# Point defects in crystals that contain silicon, gap between filled and empty levels, outward shift of the neighbours and maximum shift of a host atom

The table gives gap between filled and empty levels, outward shift of the neighbours and maximum shift of a host atom for 9 point defects in crystals that contain silicon, calculated with GFN1-xTB in tblite.

```
crystal	crystal structure	defect	gap between filled and empty levels (eV)	mean outward shift of neighbours (Å)	max. shift of a host atom (Å)
SiGe2	P3m1	Ge vacancy (next to 1 Ge and 3 Si), cell of 23 atoms	0.00	-0.64	2.29
Si7Ge6Sn	R3m	Si vacancy (site 7 of 7), cell of 41 atoms	0.00	-0.15	0.19
SiGe5	R3	Ge vacancy (site 5 of 6), cell of 23 atoms	0.00	-0.11	0.19
TiSi4C5	R3m	Si-on-Ti antisite, cell of 40 atoms	0.69	-0.09	0.11
SiGe	R-3m	Si-on-Ge antisite, cell of 52 atoms	0.15	-0.04	0.04
SiGe6Sn	P3m1	Ge vacancy (site 2 of 6), cell of 31 atoms	0.00	-0.04	0.19
Si5GeN8	Pm	Ge-on-Si antisite (site 2 of 5), cell of 42 atoms	3.97	0.11	0.14
TiSi5C6	P3m1	Si vacancy (site 2 of 5), cell of 47 atoms	0.09	0.33	0.35
SiC2	P3m1	C vacancy (site 1 of 4), −1.2% biaxial strain in the (0001) plane, cell of 23 atoms	1.70	0.38	0.56
```

Where the outward shift of the neighbours is larger, the gap between filled and empty levels is mostly larger too. An exception is the Si vacancy in TiSi5C6. Its outward shift of the neighbours, 0.33 Å, is larger than that of the Si-on-Ti antisite in TiSi4C5, -0.09 Å, but its gap between filled and empty levels, 0.09 eV, is smaller than the 0.69 eV of the Si-on-Ti antisite in TiSi4C5.